## Work function, mean nearest-neighbour distance and surface energy in films with (100) faces

The table below lists 11 films with (100) faces. For each crystal it gives the work function, mean nearest-neighbour distance and surface energy. All values were calculated with LDA in CP2K.

| crystal | crystal structure | film | work function (eV) | mean nearest-neighbour distance (Å) | surface energy (J/m²) |
|---|---|---|---|---|---|
| Bi2SO2(100) | I4/mmm | 5.7 Å | 4.5 | 2.362 | 1.03 |
| NiGe(100) | Pnma | 7.9 Å | 4.6 | 2.318 | 2.25 |
| Sn2TeSe(100) | C2/m | 21.3 Å | 4.2 | 2.923 | 0.43 |
| TiSi2(100) | Cmcm | 5.3 Å | 4.6 | 2.473 | 2.47 |
| ScBSe3(100) | I-4m2 | 5.4 Å | 4.9 | 2.212 | 0.95 |
| Ni2B(100) | I4/mcm | 7.4 Å | 4.5 | 1.982 | 3.39 |
| CuSe2(100) | Pnnm | 7.5 Å | 5.1 | 2.361 | 0.70 |
| CuAg2Sn(100) | Pmn2_1 | 6.9 Å | 4.9 | 2.756 | 0.96 |
| Ca2ZnN2(100) | I4/mmm | 5.3 Å | 3.6 | 1.989 | 1.63 |
| VO2(100) | P4_2/mnm | 4.5 Å | 5.7 | 1.768 | 1.27 |
| CaGeBP(100) | P4/nmm | 10.0 Å | 3.9 | 2.175 | 0.83 |

The work function is largest for VO2(100). Its value is 5.7 eV. The work function is smallest for Ca2ZnN2(100). Its value is 3.6 eV. Next, compare the work function with the surface energy. In this table, the two show no clear relation.